A table of volume per atom and transverse speed of sound for crystals of space group Imm2

This table gives calculated volume per atom and transverse speed of sound for 13 crystals of space group Imm2. The calculations used LDA and were run in CP2K 2026.2.

| crystal | volume per atom (Å³) | transverse speed of sound (km/s) |
|---|---|---|
| ZnCd2Te3 | 31.3 | 1.749 |
| ZnCd4Se2S3 | 24.3 | 1.955 |
| In4BAsP4 | 22.3 | 2.480 |
| In3AsP2 | 25.8 | 2.490 |
| AlGa4Sb5 | 27.9 | 2.504 |
| Al3Sb2As | 26.2 | 2.890 |
| Al3Sb2P | 25.3 | 3.079 |
| Si3GeSn2 | 23.9 | 3.112 |
| Si3Ge5Sn2 | 23.0 | 3.209 |
| Al3As2P | 21.5 | 3.654 |
| Si2Ge2SnC | 18.3 | 3.752 |
| Al3AsP2 | 20.7 | 4.026 |
| Al3PN2 | 12.7 | 5.295 |

Where the transverse speed of sound is higher, the volume per atom is usually smaller. The tendency does not hold for Al3Sb2P and In4BAsP4. With 3.079 km/s, Al3Sb2P has a higher transverse speed of sound than In4BAsP4 (2.480 km/s), while its volume per atom, 25.3 Å³, is larger than that of In4BAsP4 (22.3 Å³).